**Surface energy and mean nearest-neighbour distance across films with (10-11) faces**

Below are SevenNet-l3i5 values of surface energy and mean nearest-neighbour distance for 11 films with (10-11) faces, obtained with SevenNet.

```json
[
  {"crystal": "Ti3Sn(10-11)", "crystal structure": "P6_3/mmc", "film": "10.3 Å", "surface energy (J/m²)": 1.40, "mean nearest-neighbour distance (Å)": 2.801},
  {"crystal": "CaZn2Sb2(10-11)", "crystal structure": "P-3m1", "film": "3.5 Å", "surface energy (J/m²)": 0.37, "mean nearest-neighbour distance (Å)": 2.797},
  {"crystal": "Ti(10-11)", "crystal structure": "hcp", "film": "11.0 Å", "surface energy (J/m²)": 1.08, "mean nearest-neighbour distance (Å)": 2.763},
  {"crystal": "SrAl2Si2(10-11)", "crystal structure": "P-3m1", "film": "6.5 Å", "surface energy (J/m²)": 0.63, "mean nearest-neighbour distance (Å)": 2.613},
  {"crystal": "PtTe(10-11)", "crystal structure": "R-3m", "film": "6.8 Å", "surface energy (J/m²)": 0.50, "mean nearest-neighbour distance (Å)": 2.599},
  {"crystal": "Ni2Pt(10-11)", "crystal structure": "P-3m1", "film": "6.4 Å", "surface energy (J/m²)": 2.08, "mean nearest-neighbour distance (Å)": 2.460},
  {"crystal": "FeNi(10-11)", "crystal structure": "R-3m", "film": "8.5 Å", "surface energy (J/m²)": 1.82, "mean nearest-neighbour distance (Å)": 2.420},
  {"crystal": "ZnGeO3(10-11)", "crystal structure": "R-3", "film": "4.1 Å", "surface energy (J/m²)": 0.64, "mean nearest-neighbour distance (Å)": 1.912},
  {"crystal": "TiZnO3(10-11)", "crystal structure": "R-3", "film": "12.5 Å", "surface energy (J/m²)": 0.90, "mean nearest-neighbour distance (Å)": 1.887},
  {"crystal": "AlGaO3(10-11)", "crystal structure": "R-3", "film": "16.1 Å", "surface energy (J/m²)": 1.61, "mean nearest-neighbour distance (Å)": 1.861},
  {"crystal": "CoAs2O6(10-11)", "crystal structure": "P-31m", "film": "9.1 Å", "surface energy (J/m²)": 0.69, "mean nearest-neighbour distance (Å)": 1.845}
]
```

Across the table, the mean nearest-neighbour distance gives little indication of the surface energy.